## Calculated lattice parameter c and volume per atom for crystals of space group Cm that contain sulfur

Listed below are the lattice parameter c and volume per atom of 7 crystals of space group Cm that contain sulfur. The values were calculated with the unnamed code at the r2SCAN0 level. Unlike the other quantities, the mean atomic mass is fixed by the chemical formula and requires no calculation.

| crystal | c (Å) | volume per atom (Å³) | mean atomic mass (u) |
|---|---|---|---|
| Mg2Cd2Te3S | 7.697 | 31.1 | 86 |
| MgCdTeS | 7.470 | 28.3 | 74 |
| ZnAg2SnSe3S | 7.436 | 25.3 | 84 |
| ZnAu2SnSe3S | 7.247 | 24.9 | 106 |
| Mg2Cd2TeS3 | 7.219 | 26.0 | 62 |
| MgCdS2 | 7.031 | 23.8 | 50 |
| ZnCu2SnSe3S | 6.891 | 22.2 | 73 |

A broad positive correlation between volume per atom and lattice parameter c is observed, with a larger volume per atom mostly going together with a larger lattice parameter c. This tendency is not followed by Mg2Cd2TeS3 and ZnAg2SnSe3S. Although the volume per atom of Mg2Cd2TeS3 is larger (26.0 Å³ against 25.3 Å³), its lattice parameter c of 7.219 Å is smaller than the 7.436 Å of ZnAg2SnSe3S. No uniform trend in volume per atom is observed along the series ZnCu2SnSe3S 22.2 Å³, ZnAg2SnSe3S 25.3 Å³, ZnAu2SnSe3S 24.9 Å³, in which one element is exchanged for successively heavier members of the same group. It is not shown by such calculations that all of these crystals can be produced, and several are known only from theory.